For 7 crystals that contain aluminium, the densities were calculated with r2SCAN in the unnamed plane-wave code and are given below. No calculation is involved in the mean atomic mass. It is fixed by the formula.

```
crystal    structure  mean atomic mass (u)  density (g/cm³)
TiAl            Amm2                  37.4             3.87
GaAl3N4           Cm                  25.8             4.03
Al3Cu2         P-3m1                  41.6             4.75
AlB3Sb4        I-42m                  68.3             5.47
Al2Ru    cubic Laves                  51.7             6.14
Al2Ru           Fddd                  51.7             6.25
Al5Ru3          Pmmm                  54.8             6.67
```

In the table, TiAl has the lowest density, 3.87 g/cm³, and Al5Ru3 the highest, 6.67 g/cm³. Crystals with a higher density tend to have a higher mean atomic mass as well. Al2Ru (Fddd) and AlB3Sb4 do not follow this: Al2Ru (Fddd) has the higher density (6.25 g/cm³ against 5.47 g/cm³), but its mean atomic mass is lower (51.7 u against 68.3 u). Despite heavier atoms, AlB3Sb4 is less dense than Al2Ru (Fddd). The volume per atom accounts for this: 20.7 Å³ for AlB3Sb4, 13.7 Å³ for Al2Ru (Fddd). Averaged over the 3 crystals that contain ruthenium, the density is 6.35 g/cm³, against 4.53 g/cm³ for the rest.